We used PySCF with LDA to calculate the minimum direct gaps of 10 crystals of two elements. The table shows what came out. We did not relax the structures in this step. They had already been relaxed with PBE. We did not need any calculation for the mean atomic mass, because it comes straight from the formula.

```
crystal    structure  mean atomic mass (u)  minimum direct gap (eV)
CdTe     zinc blende                120.00                      0.5
CuI      zinc blende                 95.22                      1.0
SnSe2          Fd-3m                 92.22                      0.4
SnC           P6_3mc                 65.36                      1.5
Si3Ge5          P3m1                 55.93                      0.3
SiGe            P3m1                 50.36                      0.7
Ge3N4         P6_3/m                 39.13                      2.0
BP       zinc blende                 20.89                      3.4
SiO2        P4_12_12                 20.03                      6.7
SiC2            P3m1                 17.37                      3.2
```

- Crystals with a larger minimum direct gap mostly have a lower mean atomic mass.
- CuI and Si3Ge5 depart from this pattern. The minimum direct gap is larger for CuI (1.0 eV) than for Si3Ge5 (0.3 eV), yet the mean atomic mass of CuI, at 95.22 u, is higher than the 55.93 u found for Si3Ge5.
- Likewise, for SnC and SiGe the minimum direct gap is larger for SnC (1.5 eV against 0.7 eV), but the mean atomic mass does not go along with it: 65.36 u for SnC is higher than 50.36 u for SiGe.
- SiO2 comes out with the largest minimum direct gap in the table, 6.7 eV, while Si3Ge5 has the smallest, 0.3 eV.